Each row of the table is one of 7 crystals of space group Fm-3m that contain bromine, and the columns give the elastic constant C12, longitudinal speed of sound and Poisson's ratio. These numbers were not measured but calculated, with PET-OMat-S in UPET 0.3.1.

| crystal | C12 (GPa) | longitudinal speed of sound (km/s) | Poisson's ratio |
|---|---|---|---|
| Rb2WBr6 | 7 | 1.83 | 0.292 |
| K2ReBr6 | 9 | 2.07 | 0.320 |
| Cs2CuPbBr6 | 21 | 2.63 | 0.363 |
| Rb2CuPbBr6 | 20 | 2.78 | 0.361 |
| K2CuPbBr6 | 20 | 2.82 | 0.395 |
| Cu6Br3N | 45 | 3.21 | 0.449 |
| Li6VBr8 | 15 | 3.35 | 0.252 |

The crystal with the highest Poisson's ratio is Cu6Br3N (0.449), and the one with the lowest Poisson's ratio is Li6VBr8 (0.252). Comparing any two crystals in the table, the one with the higher elastic constant C12 will usually have the higher Poisson's ratio too. This is a general pattern rather than a rule without exceptions.

One exception is given by Cs2CuPbBr6 and K2CuPbBr6, with values of elastic constant C12 of 21 GPa and 20 GPa and values of Poisson's ratio of 0.363 and 0.395. Here the crystal with the higher elastic constant C12, Cs2CuPbBr6, has the lower Poisson's ratio. It helps to compare groups. Among the 4 crystals that contain copper, the Poisson's ratio averages 0.392, whereas the remaining crystals average 0.288. We might expect a steady trend when one element moves down its group. In K2CuPbBr6 0.395, Rb2CuPbBr6 0.361, Cs2CuPbBr6 0.363, however, the Poisson's ratio goes up at some steps and down at others.